# Results for crystals that contain oxygen: band gap, mean nearest-neighbour distance and density

Each of the 9 crystals that contain oxygen below was calculated with r2SCAN+rVV10 in the unnamed code, and the table gives the resulting band gap, mean nearest-neighbour distance and density.

| crystal | band gap (eV) | mean nearest-neighbour distance (Å) | density (g/cm³) |
|---|---|---|---|
| VO (Pm-3m) | 0.0 | 1.942 | 5.690 |
| In2CdGeO6 (P-6m2) | 0.0 | 1.982 | 6.580 |
| SbO (Pm-3m) | 0.0 | 2.309 | 6.967 |
| PbO2 (Pbcn) | 0.0 | 2.128 | 9.789 |
| Nb4Ag2O11 (C2/m) | 2.0 | 1.893 | 5.510 |
| Ba2ZrTiO6 (Fm-3m) | 2.8 | 2.175 | 6.215 |
| Ba2TiSnO6 (P4mm) | 3.2 | 2.133 | 6.650 |
| SiGeO4 (P6_3mc) | 5.1 | 1.620 | 2.444 |
| GaBO3 (R-3c) | 5.1 | 1.498 | 5.018 |

No crystal here has a density above that of PbO2, which is 9.789 g/cm³, and none has one below that of SiGeO4, which is 2.444 g/cm³. Sorting by density roughly sorts by mean nearest-neighbour distance as well, in the same direction. Compare PbO2 and Ba2ZrTiO6: the density is 9.789 g/cm³ for PbO2 and 6.215 g/cm³ for Ba2ZrTiO6, while the mean nearest-neighbour distance is 2.128 Å and 2.175 Å. So here the higher density goes with the smaller mean nearest-neighbour distance.